Maximum zone-centre phonon frequency without LO shift, Poisson's ratio and Young's modulus across a set of crystals of three elements

The table below lists the maximum zone-centre phonon frequency without LO shift, Poisson's ratio and Young's modulus of 17 crystals of three elements, which I calculated with SevenNet-0 in SevenNet. The mean atomic mass was not a result of the calculations but followed from the formula.

\begin{tabular}{lrrrr}
\hline
crystal & max. phonon at Γ, no LO shift (cm⁻¹) & Poisson's ratio & mean atomic mass (u) & Young's modulus (GPa) \\
\hline
Al3InO6 (Cm) & 775 & 0.31 & 29.18 & 176.3 \\
ZrSiO4 (F-43m) & 1044 & 0.42 & 30.55 & 54.6 \\
MgGeN2 (P2\_1/c) & 737 & 0.30 & 31.24 & 157.9 \\
LiCuSi (P-62m) & 413 & 0.36 & 32.86 & 67.3 \\
Zr3NbO8 (R-3m) & 497 & 0.32 & 41.21 & 232.3 \\
Al5As3P2 (R3m) & 406 & 0.30 & 42.16 & 93.6 \\
Zr3VC4 (Pm-3m) & 619 & 0.26 & 46.58 & 360.9 \\
AlIn3O6 (R3) & 597 & 0.32 & 46.74 & 169.8 \\
HfTiN2 (Pmmn) & 529 & 0.33 & 63.59 & 294.3 \\
Fe2Ni5Pd (Pmmm) & 264 & 0.36 & 63.95 & 143.0 \\
Si4Ge3Sn3 (Imm2) & 390 & 0.35 & 68.64 & 50.3 \\
In5As2P3 (I-4m2) & 301 & 0.30 & 81.69 & 63.7 \\
ZrWSi2 (Pmc2\_1) & 405 & 0.38 & 82.81 & 132.5 \\
In5As4P (I-4) & 282 & 0.32 & 90.48 & 48.4 \\
AlCuPt (P3m1) & 410 & 0.41 & 95.20 & 84.5 \\
In2SbP (P4/mmm) & 151 & 0.31 & 95.59 & 69.0 \\
Ag2AuSn (P3m1) & 143 & 0.46 & 132.85 & 18.2 \\
\hline
\end{tabular}

- In terms of maximum zone-centre phonon frequency without LO shift, ZrSiO4 was at the top with 1044 cm⁻¹ and Ag2AuSn at the bottom with 143 cm⁻¹.
- There was a general tendency for a higher maximum zone-centre phonon frequency without LO shift to go with a lower mean atomic mass.
- One exception was AlCuPt: its maximum zone-centre phonon frequency without LO shift was higher than that of Fe2Ni5Pd (410 cm⁻¹ against 264 cm⁻¹), yet its mean atomic mass was higher (95.20 u against 63.95 u).
- With almost equal maximum zone-centre phonon frequency without LO shift, 413 cm⁻¹ for LiCuSi and 410 cm⁻¹ for AlCuPt, the two still differed clearly in mean atomic mass, 32.86 u against 95.20 u.